**Calculated maximum atomic spin moments of crystals that contain vanadium**

I calculated the maximum atomic spin moments of 6 crystals that contain vanadium with r2SCAN, using Quantum ESPRESSO 7.5, and the values are collected below. The geometries used here had been relaxed with PBE+D3(BJ) in advance. The mean atomic mass is not a calculated result but follows from the formula.

| crystal | structure | max. spin moment of an atom (μB) | mean atomic mass (u) |
|---|---|---|---|
| VWS4 | P-6m2 | 0.96 | 61 |
| NbVMo2S8 | P-6m2 | 1.00 | 49 |
| VCl2 | C2/m | 2.43 | 41 |
| VMoS4 | P-6m2 | 0.97 | 46 |
| VWMo2S8 | P-6m2 | 0.95 | 57 |
| VWS4 | P-3m1 | 0.96 | 61 |

The largest maximum atomic spin moment I found is that of VCl2 (2.43 μB). The smallest maximum atomic spin moment is that of VWMo2S8 (0.95 μB). In general, where the mean atomic mass is higher, the maximum atomic spin moment tends to be smaller. An exception to this tendency: VWS4 (P-6m2) has a mean atomic mass of 61 u, above the 57 u of VWMo2S8, but its maximum atomic spin moment (0.96 μB) is larger than that of VWMo2S8 (0.95 μB). Split by whether they contain tungsten, the crystals give mean maximum atomic spin moments of 0.96 μB (the 3 that do) and 1.47 μB (the rest).